We calculated the change in volume per atom, substitution energy and distance to the site's neighbours of 12 point defects in crystals that contain potassium with PET-MAD-S 1.6 in UPET. The table collects the results.

| crystal | crystal structure | defect | change in volume (%) | substitution energy (eV) | mean distance to neighbours (Å) |
|---|---|---|---|---|---|
| K3Nb3B2O12 | P31m | Ba-doped, cell of 40 atoms | -0.221 | -2.41 | 3.046 |
| KAu5 | P6/mmm | Ba-doped, cell of 36 atoms | 0.588 | -1.57 | 3.566 |
| KBe2BO3F2 | R32 | Ra-doped, cell of 36 atoms | 4.581 | -1.01 | 2.841 |
| KNbO3 | R3m | Ta-doped, cell of 35 atoms | -0.328 | -0.75 | 1.904 |
| K4BrCl3 | R-3m | Sr-doped, +1% biaxial strain in the (0001) plane, cell of 32 atoms | -0.502 | -0.50 | 2.930 |
| Rb2KAu3Sb2 | R-3m | Sr-doped, cell of 32 atoms | -1.382 | -0.07 | 4.038 |
| KLaSiS4 | P2_1/m | Y-doped, cell of 28 atoms | -0.991 | 0.42 | 2.805 |
| KTiPBr2 | P-6m2 | Sn-doped, cell of 35 atoms | 3.013 | 1.23 | 2.847 |
| K2NbSbO6 | P4/mmm | W-doped, cell of 40 atoms | -0.147 | 1.83 | 1.928 |
| K2NbBiO6 | Fm-3m | Mo-doped, cell of 40 atoms | 0.279 | 2.45 | 1.911 |
| K3BaSe2Cl | P4/mmm | Te-doped, cell of 28 atoms | 2.095 | 2.52 | 3.339 |
| KIn4 | I4/mmm | Hf-doped, cell of 25 atoms | -0.074 | 3.05 | 3.864 |

The distance to the site's neighbours ranges from 1.904 Å for Ta-doped KNbO3 to 4.038 Å for Sr-doped Rb2KAu3Sb2. No clear relation between change in volume per atom and distance to the site's neighbours appears in these data. The 4 crystals that contain niobium have a mean distance to the site's neighbours of 2.197 Å, the others one of 3.279 Å.

Energies are reported for neutral defects, taking the pure elements as the source and sink of atoms.